Computed mean nearest-neighbour distance and density of states near the Fermi level in crystals that contain iridium

We calculated the mean nearest-neighbour distance and density of states near the Fermi level of 9 crystals that contain iridium with PBE in CP2K and give the results in the table.

```
crystal      structure  mean nearest-neighbour distance (Å)  DOS within 0.2 eV of the Fermi level (states/eV per atom)
AgIrWMo           Pmm2                               2.7704                                                      0.707
NaIrSi3           I4mm                               2.5333                                                      0.362
AgIr           WC type                               2.7472                                                      1.159
ScZrIr4          F-43m                               2.7620                                                      0.699
CoIrSiGe        Pmn2_1                               2.3712                                                      0.684
La2Pd3IrGe4       P4mm                               2.6761                                                      0.593
PdIr3SiGe3          Pm                               2.4618                                                      0.320
TiIrSi2         Pmn2_1                               2.5177                                                      0.530
LuIr2Si2        I4/mmm                               2.5247                                                      0.327
```

Of the crystals in the table, AgIrWMo has the largest mean nearest-neighbour distance, 2.7704 Å, and CoIrSiGe the smallest, 2.3712 Å. Crystals with a larger mean nearest-neighbour distance mostly have a higher density of states near the Fermi level as well, though not in every case. NaIrSi3 and CoIrSiGe go the other way. Although the mean nearest-neighbour distance of NaIrSi3 is larger (2.5333 Å versus 2.3712 Å), its density of states near the Fermi level of 0.362 states/eV per atom is lower than the 0.684 states/eV per atom found for CoIrSiGe. Compare AgIr and ScZrIr4. Their mean nearest-neighbour distances nearly match (2.7472 Å against 2.7620 Å), while their densities of states near the Fermi level are clearly apart (1.159 states/eV per atom against 0.699 states/eV per atom).